# Computed minimum direct gap, ionisation energy and electron affinity for films that contain phosphorus

Each row of the table is one of 11 films that contain phosphorus, and the columns give the minimum direct gap, ionisation energy and electron affinity. These values were obtained by calculation with PBE in GPAW.

| crystal | crystal structure | film | minimum direct gap (eV) | ionisation energy (eV) | electron affinity (eV) |
|---|---|---|---|---|---|
| Li3PSe2S2(100) | P-42_1m | 9.2 Å | 2.10 | 5.939 | 3.89 |
| Al2PN(11-20) | R3m | 3.4 Å | 2.85 | 5.870 | 3.24 |
| Al2InP3(11-20) | P3m1 | 4.0 Å | 2.24 | 5.857 | 3.70 |
| GaP(11-20) | wurtzite | 7.8 Å | 2.04 | 5.509 | 3.69 |
| Al2AsP(11-20) | R3m | 17.9 Å | 1.47 | 5.440 | 4.42 |
| Mg2Sn2As3P(11-20) | – | 9 Å, P at the surface | 0.64 | 5.134 | 4.49 |
| CdSnP2(11-20) | R3m | 8.5 Å | 0.56 | 5.133 | 4.57 |
| Al3Sb2P(100) | I-4m2 | 4.2 Å | 1.16 | 4.989 | 3.83 |
| AlInSbP(11-20) | R3m | 6.4 Å | 0.21 | 4.963 | 4.76 |
| In3SbAsP(010) | Cm | 6.6 Å | 0.89 | 4.890 | 4.39 |
| BaCd2P2(11-20) | P-3m1 | 4.5 Å | 1.06 | 3.990 | 2.92 |

Of all the crystals listed, Al2PN(11-20) has the largest minimum direct gap and AlInSbP(11-20) the smallest minimum direct gap, with 2.85 eV and 0.21 eV. There is a tendency here, though not a strict law. A higher ionisation energy generally goes with a larger minimum direct gap. CdSnP2(11-20) and BaCd2P2(11-20) run against this tendency. CdSnP2(11-20) has the higher ionisation energy of the two (5.133 eV and 3.990 eV), while its minimum direct gap is smaller (0.56 eV and 1.06 eV). Averaged over the 3 crystals that contain antimony, the minimum direct gap is 0.75 eV, compared with 1.62 eV for the remaining crystals.